This table records the ionisation energy, minimum direct gap and electron affinity calculated for 6 films that contain sulfur. SIESTA 5.4.2 was used with WC throughout. The geometries used here came from an earlier relaxation with r2SCAN.

<table>
<tr><th>crystal</th><th>crystal structure</th><th>film</th><th>ionisation energy (eV)</th><th>minimum direct gap (eV)</th><th>electron affinity (eV)</th></tr>
<tr><td>BaS(11-20)</td><td>NiAs type</td><td>10.9 Å</td><td>3.58</td><td>1.64</td><td>1.94</td></tr>
<tr><td>ZnIn4P4S(11-20)</td><td>R3m</td><td>8.2 Å</td><td>5.25</td><td>1.40</td><td>3.84</td></tr>
<tr><td>Cd6TeS5(100)</td><td>C2</td><td>6.3 Å</td><td>5.46</td><td>1.66</td><td>3.79</td></tr>
<tr><td>TaAgS3(110)</td><td>Cmcm</td><td>6.5 Å</td><td>5.48</td><td>0.56</td><td>5.07</td></tr>
<tr><td>Mg2SnS3(10-10)</td><td>P-3m1</td><td>6.6 Å</td><td>5.71</td><td>2.29</td><td>3.56</td></tr>
<tr><td>MgCd2S3(100)</td><td>Pmn2_1</td><td>4.1 Å</td><td>6.30</td><td>2.79</td><td>3.50</td></tr>
</table>

Crystals with a larger electron affinity mostly had a smaller minimum direct gap. One counterexample was Mg2SnS3(10-10), whose electron affinity of 3.56 eV was larger than that of BaS(11-20), at 1.94 eV. Its minimum direct gap, 2.29 eV, was nevertheless larger than the 1.64 eV found for BaS(11-20). Of the crystals in the table, TaAgS3(110) had the largest electron affinity, at 5.07 eV, and BaS(11-20) the smallest, at 1.94 eV.